**Minimum optical phonon frequency, formation energy, maximum zone-centre phonon frequency without LO shift and mean nearest-neighbour distance for crystals of space group P-3m1**

The data cover 16 crystals of space group P-3m1. Their minimum optical phonon frequency, formation energy, maximum zone-centre phonon frequency without LO shift and mean nearest-neighbour distance were computed in UPET at the PET-OMat-S level.

```
crystal,min. optical phonon at Γ (cm⁻¹),formation energy (eV/atom),"max. phonon at Γ, no LO shift (cm⁻¹)",mean nearest-neighbour distance (Å)
In3Ag2,48,-0.011,145.22,2.8835
Eu4HgSnS6,19,-1.493,227.78,2.9099
Mg2HgSe3,-53,-0.783,281.96,2.7940
CrAgTe2,58,-0.131,186.49,2.8422
ZrCr2N3,128,-0.850,565.89,2.1263
Al2Cu,105,-0.107,338.84,2.5744
BaSrIn4Sb4,25,-0.477,171.61,3.0060
Hf2V,39,0.179,294.11,2.8221
Sr2MgS3,84,-1.852,303.61,2.8597
RbAgCl2,38,-1.266,165.15,2.9671
Cd2SnS3,36,-0.471,236.37,2.7921
Co3Ni2,45,0.004,286.56,2.4665
HgPb2Te3,22,-0.253,104.64,3.1924
InCu2Ag,60,0.204,194.17,2.7401
Zr2Nb4C3,44,-0.533,584.77,2.2278
Al3Cu2,118,-0.173,343.63,2.4709
```

As a rule, a larger mean nearest-neighbour distance comes with a lower maximum zone-centre phonon frequency without LO shift. The trend is clear but not strict. Against the trend, the maximum zone-centre phonon frequency without LO shift of Sr2MgS3 is higher than that of InCu2Ag, at 303.61 cm⁻¹ against 194.17 cm⁻¹. This holds although the mean nearest-neighbour distance of Sr2MgS3 is larger, at 2.8597 Å against 2.7401 Å. The mean nearest-neighbour distance ranges from 2.1263 Å for ZrCr2N3 to 3.1924 Å for HgPb2Te3.

Negative entries in the phonon table denote imaginary frequencies. An imaginary frequency shows that the structure is not stable in this form.